**Calculated surface energy and density of states near the Fermi level for films that contain barium**

I ran PBE calculations in GPAW for 10 films that contain barium and collected their surface energy and density of states near the Fermi level in the table below.

| crystal | crystal structure | film | surface energy (J/m²) | DOS within 0.2 eV of the Fermi level (states/eV per atom) |
|---|---|---|---|---|
| BaSi(001) | Cmcm | 8.3 Å | 0.54 | 0.94 |
| Ba2AlAs(010) | Amm2 | 5.1 Å | 0.57 | 1.46 |
| Ba2N(11-20) | R-3m | 8.1 Å | 0.21 | 0.42 |
| BaCr2As2(101) | I4/mmm | 11.8 Å | 0.85 | 0.69 |
| BaMg2N2(110) | P2/m | 10.7 Å | -0.25 | 0.10 |
| BaScSiGe(010) | Amm2 | 6.4 Å | 0.95 | 1.13 |
| BaNi2P2(100) | I4/mmm | 7.9 Å | 0.76 | 0.84 |
| BaSn(100) | Cmcm | 8.1 Å | 0.69 | 1.13 |
| BaHfO2(11-20) | R3m | 3.7 Å | 0.13 | 0.67 |
| Ba2Sb(100) | I4/mmm | 10.6 Å | 0.32 | 0.62 |

Of all entries, Ba2AlAs(010) shows the highest density of states near the Fermi level (1.46 states/eV per atom), while BaMg2N2(110) shows the lowest density of states near the Fermi level (0.10 states/eV per atom). I see a tendency for the surface energy to follow the density of states near the Fermi level: where the density of states near the Fermi level is higher, the surface energy is mostly higher too. Not every crystal fits. Compared with BaCr2As2(101), Ba2AlAs(010) has a higher density of states near the Fermi level (1.46 states/eV per atom versus 0.69 states/eV per atom) but a lower surface energy (0.57 J/m² versus 0.85 J/m²).